# Calculated minimum optical phonon frequency and mean nearest-neighbour distance for crystals that contain tin

The table lists minimum optical phonon frequency and mean nearest-neighbour distance for 14 crystals that contain tin, calculated with MACE-MPA-0 in MACE. The mean atomic mass follows from the chemical formula and is therefore not an output of the calculations.

| crystal | min. optical phonon at Γ (cm⁻¹) | mean nearest-neighbour distance (Å) | mean atomic mass (u) |
|---|---|---|---|
| AuPd2Sn (Heusler) | 101.30 | 2.828 | 132 |
| Mg4HfSnO8 (C2/m) | 95.21 | 2.044 | 37 |
| Zn2GeSn2O8 (C2/m) | 85.33 | 1.969 | 44 |
| Ba2TiSnO6 (P4mm) | 78.99 | 2.159 | 54 |
| Ti2Sn3O10 (P4_2/mnm) | 74.35 | 2.003 | 41 |
| Si2Sn (I-4m2) | 73.98 | 2.506 | 58 |
| InCu6Sn (P-6m2) | 73.84 | 2.637 | 77 |
| SiSn (Pmma) | 67.86 | 2.514 | 73 |
| GeSn2C (Pmn2_1) | 59.70 | 2.319 | 81 |
| InCoSn2 (P-6m2) | 49.60 | 2.676 | 103 |
| Ge3Sn (P6_3mc) | 42.50 | 2.528 | 84 |
| Ag2AuSn (Pm) | 37.23 | 2.968 | 133 |
| Ba2Sr2Si5Sn3 (Cm) | 34.90 | 2.788 | 79 |
| CaTi2SnO6 (P4/mmm) | −177.68 | 2.109 | 35 |

- Mean nearest-neighbour distance ranges from 1.969 Å for Zn2GeSn2O8 to 2.968 Å for Ag2AuSn.
- In general, where the mean nearest-neighbour distance is larger, the mean atomic mass is higher too.
- CaTi2SnO6 and Zn2GeSn2O8 deviate from this tendency. CaTi2SnO6 has the larger mean nearest-neighbour distance of the two (2.109 Å against 1.969 Å), yet its mean atomic mass is lower than that of Zn2GeSn2O8 (35 u against 44 u).

Phonon frequencies are tabulated in the usual convention, with imaginary frequencies entered as negative numbers. Any negative entry therefore marks the structure as unstable in its present form.